We calculated mean nearest-neighbour distance and minimum direct gap for 18 crystals of space group Imm2. The method was PBE. The program was Quantum ESPRESSO 7.5. The results are listed below. The mean atomic mass is not a result of the calculations. It follows from the formula.

| crystal | mean nearest-neighbour distance (Å) | mean atomic mass (u) | minimum direct gap (eV) |
|---|---|---|---|
| YNbO4 | 1.95 | 41 | 3.982 |
| HfAl2PbO6 | 1.98 | 54 | 3.417 |
| BaHfAl2O6 | 2.00 | 47 | 3.943 |
| B3SbP2 | 2.01 | 36 | 0.841 |
| LaAl2BiO6 | 2.02 | 50 | 3.232 |
| TiSnPb2O6 | 2.06 | 68 | 2.446 |
| KLi2AuO2 | 2.08 | 47 | 0.710 |
| Sc4In2BN7 | 2.09 | 37 | 0.579 |
| Y2Sc3In2N7 | 2.30 | 46 | 0.989 |
| YScInN3 | 2.31 | 48 | 1.539 |
| AlGa3InP5 | 2.41 | 51 | 1.401 |
| Al3SbP2 | 2.43 | 44 | 0.772 |
| Zn2CdTeS2 | 2.47 | 72 | 0.584 |
| AlIn4P5 | 2.50 | 64 | 0.827 |
| ZnCd2SeS2 | 2.50 | 72 | 0.871 |
| HfTi2Ni3Sn3 | 2.57 | 90 | 0.605 |
| MgCd2Te2S | 2.69 | 89 | 0.855 |
| MgCd4Te5 | 2.85 | 111 | 0.864 |

The mean nearest-neighbour distance ranges from 1.95 Å for YNbO4 to 2.85 Å for MgCd4Te5. The mean atomic masses mostly follow the mean nearest-neighbour distances. A crystal with a larger mean nearest-neighbour distance usually has a higher mean atomic mass. Al3SbP2 and HfAl2PbO6 are one exception to this. The mean nearest-neighbour distance of Al3SbP2 is larger (2.43 Å against 1.98 Å). Its mean atomic mass is lower (44 u against 54 u). Sc4In2BN7 and BaHfAl2O6 are a further exception. Sc4In2BN7 has the larger mean nearest-neighbour distance, at 2.09 Å against 2.00 Å. Its mean atomic mass is still lower, at 37 u against 47 u. Not every crystal listed here is known to be synthesizable. Some are hypothetical.